Here are 11 crystals that contain carbon with their mean nearest-neighbour distance, formation energy and band gap. These values come from r2SCAN+rVV10 calculations run in the unnamed code. The mean atomic mass is listed for reference. It is fixed by the composition, not computed.

```
crystal      structure  mean atomic mass (u)  mean nearest-neighbour distance (Å)  formation energy (eV/atom)  band gap (eV)
CO2               R-3c                 14.67                                1.160                     -1.4010           7.29
ScAl3C3       P6_3/mmc                 23.13                                2.059                     -0.5425           0.27
Se2C              R-3c                 56.65                                1.692                      0.6863           2.31
Si3Ge2Sn3C4       P3m1                 52.81                                2.065                      0.4613           0.00
ScTl3C3       P6_3/mmc                 99.16                                2.341                      0.9582           0.00
Si7Ge2C5           R3m                 28.71                                1.957                      0.0635           0.00
YC2             I4/mmm                 37.64                                1.676                     -0.4411           0.00
Ta2CN           Cmc2_1                 96.98                                2.229                     -0.8877           0.00
CS2               R-3c                 25.38                                1.552                      0.2133           3.07
ScIn3C3       P6_3/mmc                 60.78                                2.272                      0.3834           0.63
ScGa3C3       P6_3/mmc                 41.45                                2.084                     -0.0671           0.60
```

If you sort by mean nearest-neighbour distance, ScTl3C3 comes out on top with 2.341 Å and CO2 at the bottom with 1.160 Å. Looking down the columns, crystals with a higher mean atomic mass usually also show a larger mean nearest-neighbour distance. YC2 and ScAl3C3 go against the trend. The mean atomic mass is higher for YC2 (37.64 u versus 23.13 u), but the mean nearest-neighbour distance of YC2 (1.676 Å) is smaller than that of ScAl3C3 (2.059 Å).